This table collects calculated volume per atom and effective electron mass for 10 crystals that contain cadmium, obtained with r2SCAN+rVV10 in VASP.

```
crystal,structure,volume per atom (Å³),electron mass (mₑ)
CaCdC2O6,R-3,11.8,0.8
CdSnO2,P4/nmm,15.9,0.5
ZnCdPb2O4,P4mm,15.9,0.4
MgCdPb2O4,P4mm,15.9,0.4
CdSnO2,P4mm,16.5,0.3
CdPbO2,P4/nmm,16.7,0.5
Zn3CdSeS3,R3m,21.5,0.2
CdCl2,Ibam,26.7,0.4
CdSe,zinc blende,28.6,0.1
CdHgBr4,P-4m2,32.7,0.3
```

Crystals with a larger volume per atom mostly have a smaller effective electron mass. An exception is CdPbO2, whose volume per atom of 16.7 Å³ is larger than that of ZnCdPb2O4 (15.9 Å³), while its effective electron mass, 0.5 mₑ, is larger than that of ZnCdPb2O4, 0.4 mₑ.